# Crystals with the fluorite structure that contain fluorine and their calculated density and band gap

The following table holds calculated values. It gives the density and band gap for 7 crystals with the fluorite structure that contain fluorine. The calculations used PBE in the unnamed code. Unlike the other columns, the mean atomic mass does not come from the calculations. It is read off the formula.

| crystal | density (g/cm³) | band gap (eV) | mean atomic mass (u) |
|---|---|---|---|
| PbF2 | 7.54 | 4.4 | 81.73 |
| WF2 | 9.57 | 0.0 | 73.95 |
| CdF2 | 6.07 | 2.9 | 50.14 |
| SrF2 | 4.15 | 6.8 | 41.87 |
| ZnF2 | 5.24 | 3.3 | 34.46 |
| CaF2 | 3.10 | 7.1 | 26.02 |
| MgF2 | 3.31 | 6.2 | 20.77 |

No crystal in the table has a band gap above that of CaF2, which is 7.1 eV. None has a band gap below that of WF2, which is 0.0 eV. The table shows a tendency. The band gap mostly falls as the density grows.

PbF2 and CdF2 form an exception. PbF2 has the higher density of the two, with 7.54 g/cm³ against 6.07 g/cm³. Its band gap, however, is larger, with 4.4 eV against 2.9 eV. Take MgF2 6.2 eV, CaF2 7.1 eV, SrF2 6.8 eV. These crystals differ in one element only, which moves down its group. The band gap does not change in one direction throughout. PBE usually gives volumes slightly larger than measured. Its densities are therefore slightly too low.